Crystals that contain sulfur compared by band gaps

Using Quantum ESPRESSO with WC, we calculated the band gaps of 8 crystals that contain sulfur. Here are the numbers. All calculations start from structures relaxed with r2SCAN. We list the mean atomic mass for reference. It is taken from the formula rather than computed.

```
crystal              band gap (eV)  mean atomic mass (u)
Cs2Y2Hg2Se5S (Amm2)          1.402                   106
Ta3WS8 (Cmmm)                0.000                    82
Ba4ZrHf3S12 (P-1)            1.072                    78
MgPbS2 (P4/mmm)              0.000                    74
Ba2ZrHfS6 (P2_1/c)           1.051                    74
BaZrS3 (Pnma)                0.949                    65
CaLa2S4 (I-42d)              2.074                    64
PdS2 (Pa-3)                  0.000                    57
```

In this table there is no clear relation between the mean atomic mass and the band gap.

Keep in mind that these calculations say nothing about whether each crystal can actually be made. Some are known only on paper.